Densities of states near the Fermi level computed for crystals of space group P-6m2

For 11 crystals of space group P-6m2 I have put together the densities of states near the Fermi level below. None of these numbers are measured. They come from AM05 calculations run in Quantum ESPRESSO 7.5. The structures were not relaxed with the same method. That step had been done with r2SCAN beforehand. The mean atomic mass is not a result of the calculations. It follows directly from the formula.

```
crystal,DOS within 0.2 eV of the Fermi level (states/eV per atom),mean atomic mass (u)
ZnAl2GeO6,0.1,29
ZnGa2GeO6,0.1,37
MgTi4InC2,0.6,44
Ti4AlInC2,0.3,45
Ti4InGeC2,0.4,50
In2CuSnO6,0.2,51
Ti4InSnC2,0.4,56
TaCo6Mo,1.0,79
RhRu9,0.8,101
TaRh6Mo,0.7,112
TaPt6Mo,0.5,181
```

- If you separate out the 3 crystals that contain oxygen, their mean density of states near the Fermi level is 0.1 states/eV per atom, compared with 0.6 states/eV per atom for the rest.
- The mean atomic mass and the density of states near the Fermi level mostly move together in this table, with a higher mean atomic mass usually meaning a higher density of states near the Fermi level.
- An example that does not fit is In2CuSnO6, whose mean atomic mass of 51 u is higher than the 44 u of MgTi4InC2, while its density of states near the Fermi level, at 0.2 states/eV per atom, is lower than the 0.6 states/eV per atom of MgTi4InC2.
- Another pair that does not fit is TaPt6Mo and TaCo6Mo. Although TaPt6Mo has the higher mean atomic mass, at 181 u versus 79 u, its density of states near the Fermi level is lower: 0.5 states/eV per atom against 1.0 states/eV per atom for TaCo6Mo.